Distance to the site's neighbours, maximum atomic spin moment, change in volume per atom and density of states near the Fermi level of point defects in crystals that contain iron

For 10 point defects in crystals that contain iron, the distance to the site's neighbours, maximum atomic spin moment, change in volume per atom and density of states near the Fermi level given below were calculated with PBE, using VASP 6.6.1.

```
crystal    crystal structure                      defect  mean distance to neighbours (Å)  max. spin moment of an atom (μB)  change in volume (%)  DOS within 0.4 eV of the Fermi level (states/eV per atom)
FeB4                    Pnnm                     12.5% P                            1.908                             0.663                  15.6                                                       0.38
FeCo3S8                  R-3  Se-doped, cell of 24 atoms                            2.332                             0.887                   1.3                                                       0.43
Fe5Ni4Pt                P2/m                      25% Cu                            2.589                             2.710                   1.0                                                       0.77
Fe2CoNi               P4/mmm                    12.5% Zn                            2.655                             2.739                   0.6                                                       1.09
FeNi3                 I4/mmm                    12.5% Zn                            2.532                             2.820                   0.4                                                       1.02
AlFeCo2               P4/mmm                    12.5% Ge                            2.486                             2.832                   0.2                                                       0.46
FeSe               NiAs type  Bi-doped, cell of 32 atoms                            2.759                             2.484                   2.3                                                       1.14
Fe8CN                  Fm-3m                    12.5% Ni                            1.868                             3.012                  -0.9                                                       0.90
FeCoB                   Fmmm                       25% C                            2.131                             2.075                  -0.2                                                       0.88
Fe3CoNiPd               Amm2                      25% Pt                            2.609                             2.815                   0.1                                                       0.94
```

Of the crystals listed, Bi-doped FeSe has the largest distance to the site's neighbours (2.759 Å) and Fe8CN with 12.5% Ni the smallest (1.868 Å). Where the density of states near the Fermi level is higher, the distance to the site's neighbours is mostly larger too. Contrary to this tendency, the distance to the site's neighbours of Fe8CN with 12.5% Ni (1.868 Å) is smaller than that of Se-doped FeCo3S8 (2.332 Å), even though the density of states near the Fermi level of Fe8CN with 12.5% Ni (0.90 states/eV per atom) is higher than that of Se-doped FeCo3S8 (0.43 states/eV per atom).